Comparing refractive index at 589 nm, extinction coefficient at 193 nm and refractive index at 193 nm across crystals that contain copper

In this example we look at 8 crystals that contain copper. For each of them the table gives the refractive index at 589 nm, extinction coefficient at 193 nm and refractive index at 193 nm, all calculated with r2SCAN using VASP 6.6.1. Before these calculations, the crystal structures had already been relaxed with a different method, PBEsol.

| crystal | refractive index at 589 nm | extinction coefficient at 193 nm | refractive index at 193 nm |
|---|---|---|---|
| Cu2HgSnTe4 (I-4) | 3.414 | 2.12 | 1.52 |
| TiAlCu6 (Pmm2) | 3.380 | 2.10 | 1.24 |
| CuInS2 (I-42d) | 3.176 | 1.78 | 2.30 |
| Cu2HgSnSe4 (I-4) | 3.035 | 1.74 | 2.07 |
| Cu2HgSnS4 (I-4) | 2.852 | 1.53 | 2.18 |
| ZrZnCu2Se4 (I-42m) | 4.053 | 1.51 | 1.64 |
| ZrZnCuAgSe4 (I-4) | 3.814 | 1.40 | 1.86 |
| CuAg (P4/mmm) | 0.555 | 1.37 | 1.03 |

If we compare the extinction coefficient at 193 nm with the refractive index at 193 nm, no clear pattern appears in these data. The extinction coefficient at 193 nm of Cu2HgSnS4 (1.53) is almost equal to that of ZrZnCu2Se4 (1.51), and yet their values of refractive index at 193 nm are clearly apart: 2.18 for Cu2HgSnS4 and 1.64 for ZrZnCu2Se4. Of all the crystals listed, CuInS2 has the highest refractive index at 193 nm (2.30) and CuAg the lowest (1.03). Going down a group of the periodic table, the refractive index at 193 nm drops steadily in the series Cu2HgSnS4 2.18, Cu2HgSnSe4 2.07, Cu2HgSnTe4 1.52.